# Crystals that contain lead: volume per atom, density and density of states near the Fermi level

Here we have 13 crystals that contain lead, and the table gives their volume per atom, density and density of states near the Fermi level as we calculate them with r2SCAN in VASP. The formula alone fixes the mean atomic mass, so that column needs no calculation.

```json
[
  {"crystal": "Ir3Pb (Cu3Au type)", "volume per atom (Å³)": 16.282, "density (g/cm³)": 19.98, "mean atomic mass (u)": 195.96, "DOS within 0.2 eV of the Fermi level (states/eV per atom)": 1.3},
  {"crystal": "Lu2Pd2Pb (P4/mbm)", "volume per atom (Å³)": 21.403, "density (g/cm³)": 11.95, "mean atomic mass (u)": 154.00, "DOS within 0.2 eV of the Fermi level (states/eV per atom)": 0.5},
  {"crystal": "CdAg2Pb (Heusler)", "volume per atom (Å³)": 21.492, "density (g/cm³)": 10.34, "mean atomic mass (u)": 133.84, "DOS within 0.2 eV of the Fermi level (states/eV per atom)": 0.3},
  {"crystal": "Pb4Bi2O (I4/mmm)", "volume per atom (Å³)": 29.456, "density (g/cm³)": 10.17, "mean atomic mass (u)": 180.39, "DOS within 0.2 eV of the Fermi level (states/eV per atom)": 0.2},
  {"crystal": "Pb4Bi2PN (Amm2)", "volume per atom (Å³)": 27.176, "density (g/cm³)": 9.87, "mean atomic mass (u)": 161.47, "DOS within 0.2 eV of the Fermi level (states/eV per atom)": 0.5},
  {"crystal": "Ge2Pb5C3 (Imm2)", "volume per atom (Å³)": 23.664, "density (g/cm³)": 8.54, "mean atomic mass (u)": 121.73, "DOS within 0.2 eV of the Fermi level (states/eV per atom)": 0.1},
  {"crystal": "SiPb2 (fluorite)", "volume per atom (Å³)": 29.477, "density (g/cm³)": 8.31, "mean atomic mass (u)": 147.49, "DOS within 0.2 eV of the Fermi level (states/eV per atom)": 0.4},
  {"crystal": "GeSn3Pb4 (P2)", "volume per atom (Å³)": 36.838, "density (g/cm³)": 7.09, "mean atomic mass (u)": 157.19, "DOS within 0.2 eV of the Fermi level (states/eV per atom)": 0.2},
  {"crystal": "Sc3PbC (Pm-3m)", "volume per atom (Å³)": 18.887, "density (g/cm³)": 6.23, "mean atomic mass (u)": 70.82, "DOS within 0.2 eV of the Fermi level (states/eV per atom)": 0.5},
  {"crystal": "YPbPS (P4/mmm)", "volume per atom (Å³)": 24.527, "density (g/cm³)": 6.08, "mean atomic mass (u)": 89.78, "DOS within 0.2 eV of the Fermi level (states/eV per atom)": 0.0},
  {"crystal": "Si3Ge2PbC2 (Amm2)", "volume per atom (Å³)": 17.152, "density (g/cm³)": 5.58, "mean atomic mass (u)": 57.59, "DOS within 0.2 eV of the Fermi level (states/eV per atom)": 0.2},
  {"crystal": "MgPbAs2 (P3m1)", "volume per atom (Å³)": 29.165, "density (g/cm³)": 5.43, "mean atomic mass (u)": 95.34, "DOS within 0.2 eV of the Fermi level (states/eV per atom)": 0.1},
  {"crystal": "K2PbBrF6 (Fm-3m)", "volume per atom (Å³)": 22.498, "density (g/cm³)": 3.54, "mean atomic mass (u)": 47.93, "DOS within 0.2 eV of the Fermi level (states/eV per atom)": 0.9}
]
```

Of all these crystals, K2PbBrF6 shows the lowest density at 3.54 g/cm³, while Ir3Pb reaches 19.98 g/cm³, the highest density here. The table shows a clear tendency. Crystals whose density is higher mostly have a mean atomic mass that is higher too. Not every pair follows it. CdAg2Pb has a density of 10.34 g/cm³ and GeSn3Pb4 one of 7.09 g/cm³, but the mean atomic mass of CdAg2Pb is 133.84 u, which is lower than the 157.19 u of GeSn3Pb4. Compare GeSn3Pb4 with CdAg2Pb. The atoms of GeSn3Pb4 are heavier, but each one also gets more space: 36.838 Å³ against 21.492 Å³. Since density is the mean atomic mass divided by the volume per atom, that extra space is what makes GeSn3Pb4 the less dense one.